**Worked example on point defects in crystals that contain cadmium: maximum atomic spin moment and maximum gap near the Fermi level**

For this exercise, the maximum atomic spin moment and maximum gap near the Fermi level of 9 point defects in crystals that contain cadmium were calculated with LAK, using VASP, and collected in the table below. The calculations started from structures that had been relaxed with r2SCAN.

\begin{tabular}{lrrrr}
\hline
crystal & crystal structure & defect & max. spin moment of an atom (μB) & max. gap near the Fermi level (eV) \\
\hline
CdSnO3 & R-3 & Bi-doped, cell of 40 atoms & 0.14 & 0.88 \\
NaCdP & P6\_3mc & P interstitial, cell of 25 atoms & 0.17 & 0.63 \\
CdSiSnO5 & C2/c & In-doped, cell of 32 atoms & 0.25 & 2.24 \\
CdO & zinc blende & Cd vacancy, cell of 31 atoms & 0.30 & 0.32 \\
CdAs2 & I4\_122 & Pb-doped, cell of 24 atoms & 0.36 & 0.24 \\
TiCd2SnO6 & R3 & Cd vacancy (site 1 of 2), cell of 39 atoms & 0.38 & 2.87 \\
In2CdO4 & spinel & Cd vacancy, cell of 27 atoms & 0.44 & 1.17 \\
Cd2TeSe & Pmn2\_1 & 12.5\% Bi & 0.44 & 0.39 \\
MgCdS2O8 & Amm2 & 12.5\% N & 0.58 & 2.02 \\
\hline
\end{tabular}

Sorting the crystals by maximum atomic spin moment left their maximum gap near the Fermi level values in no recognisable order. The largest maximum gap near the Fermi level in the table belonged to the Cd vacancy in TiCd2SnO6, at 2.87 eV, while Pb-doped CdAs2 had the smallest maximum gap near the Fermi level, at 0.24 eV.